I calculated the density, formation energy and volume per atom of 13 crystals that contain antimony with LDA, running CP2K, and set out the values in the table below. The mean atomic mass is derived from the formula of each crystal and not from the calculations.

```
crystal             density (g/cm³)  mean atomic mass (u)  formation energy (eV/atom)  volume per atom (Å³)
GaInSbN (P4/mmm)               7.41                 80.08                       0.548                17.936
Ge2Sb2Te5 (P3m1)               6.56                114.09                      -0.083                28.897
Ge2BiSbSe5 (Cm)                6.31                 96.76                      -0.190                25.453
AlIn3Sb3N (R3m)                5.90                 93.84                      -0.032                26.427
GaIn4SbAs4 (Imm2)              5.71                 95.05                      -0.197                27.632
Al4Sb3As (Cmmm)                5.58                 68.52                       0.163                20.374
AlGaInSb3 (P3m1)               5.33                 96.13                      -0.135                29.941
Ga7SbAs5P (R3m)                5.32                 72.53                      -0.292                22.628
SiGe5Sb8 (Pm)                  5.07                 97.52                       0.336                31.923
AlBSbAs (Pc)                   4.87                 58.62                       0.167                19.976
AlGaSbAs (Pmm2)                4.85                 73.35                      -0.261                25.107
Al2SbP (R3m)                   3.58                 51.67                      -0.336                23.968
Mg2SbS2 (P6_3/mmc)             3.45                 46.90                      -0.521                22.604
```

The volume per atom ranges from 17.936 Å³ for GaInSbN to 31.923 Å³ for SiGe5Sb8. On the whole, crystals with a higher mean atomic mass also have a larger volume per atom, although the rule is not without exceptions. Consider GaInSbN and Al2SbP. The mean atomic mass is 80.08 u for GaInSbN and 51.67 u for Al2SbP, so GaInSbN has the higher mean atomic mass. Its volume per atom, however, is smaller: 17.936 Å³, as against 23.968 Å³. Among the crystals that contain germanium, of which there are 3, the volume per atom averages 28.758 Å³, while among the rest it averages 23.659 Å³. Similar mean atomic masses do not imply similar volumes per atom, as Ge2BiSbSe5 and SiGe5Sb8 show: 96.76 u and 97.52 u in mean atomic mass, but 25.453 Å³ and 31.923 Å³ in volume per atom.